For 14 crystals of the Cu3Au type I computed the maximum zone-centre phonon frequency without LO shift and transverse speed of sound using PBE as implemented in GPAW 26.7.0. The values are collected below.

```
crystal  max. phonon at Γ, no LO shift (cm⁻¹)  transverse speed of sound (km/s)
HfAg3                                   126.1                               1.5
Ag3Hg                                   133.8                               1.4
ZnAg3                                   160.2                               1.7
YZr3                                    162.6                               2.1
TaIr3                                   170.5                               3.2
InPt3                                   172.5                               1.9
VAg3                                    180.9                               1.8
FePt3                                   181.2                               2.1
Cu3Au                                   204.0                               2.0
ScGa3                                   238.7                               2.5
FeCu3                                   239.9                               1.7
Ni3Pt                                   248.5                               2.7
Fe3Ge                                   276.7                               2.9
ScAl3                                   329.1                               4.8
```

The maximum zone-centre phonon frequency without LO shift ranges from 126.1 cm⁻¹ for HfAg3 to 329.1 cm⁻¹ for ScAl3. Crystals with a higher transverse speed of sound mostly have a higher maximum zone-centre phonon frequency without LO shift as well, though not without exceptions. Compare TaIr3 with FeCu3: the first has the higher transverse speed of sound (3.2 km/s against 1.7 km/s) and still the lower maximum zone-centre phonon frequency without LO shift (170.5 cm⁻¹ against 239.9 cm⁻¹). Averaged over the 4 crystals that contain silver, the maximum zone-centre phonon frequency without LO shift is 150.2 cm⁻¹. For the rest it is 222.4 cm⁻¹.